## Computed values of band gap, mean nearest-neighbour distance and electron affinity for films that contain oxygen

The table lists the band gap, mean nearest-neighbour distance and electron affinity of 15 films that contain oxygen, calculated with LDA in VASP 6.6.1.

```
crystal	crystal structure	film	band gap (eV)	mean nearest-neighbour distance (Å)	electron affinity (eV)
Ta2O5(010)	Cmmm	12.9 Å	0.85	1.92	5.06
Li2NbBiO6(11-20)	R-3	10.3 Å	1.06	1.93	6.39
Bi2SeO2(101)	I4/mmm	11.0 Å	1.32	2.34	3.47
MgZnO2(11-20)	R3m	8.0 Å	1.85	1.90	3.88
ScInO3(11-20)	R3c	8.0 Å	2.31	2.03	4.45
ZrTiO4(100)	I-4m2	5.8 Å	2.55	1.88	4.37
GeO2(0001)	P3_121	7.5 Å	2.86	1.75	5.61
MgO(110)	zinc blende	9.6 Å	2.95	1.91	2.90
HfO2(100)	P4_2/nmc	8.8 Å	3.26	2.03	2.12
ZrHfO4(010)	Pmmn	7.1 Å	3.41	2.00	2.62
MgSiO3(001)	Pnma	4.7 Å	3.41	1.76	2.90
SiO2(001)	P4_32_12	8.6 Å	3.61	1.59	4.54
BaCO3(001)	Pnma	8.9 Å	3.64	1.56	0.75
Si2N2O(110)	–	14 Å, N at the surface	3.70	1.65	3.27
Na2SO4(010)	Fddd	11.9 Å	4.57	1.70	2.22
```

Of the crystals in the table, Li2NbBiO6(11-20) has the largest electron affinity, 6.39 eV, and BaCO3(001) the smallest electron affinity, 0.75 eV. In most cases, where the band gap is larger, the electron affinity is smaller.

Si2N2O(110) and HfO2(100) depart from this pattern. The band gap is larger for Si2N2O(110) (3.70 eV) than for HfO2(100) (3.26 eV), yet the electron affinity of Si2N2O(110), at 3.27 eV, is larger than the 2.12 eV found for HfO2(100). Similar band gaps, 3.64 eV and 3.70 eV, go with clearly different electron affinities in BaCO3(001) and Si2N2O(110): 0.75 eV and 3.27 eV.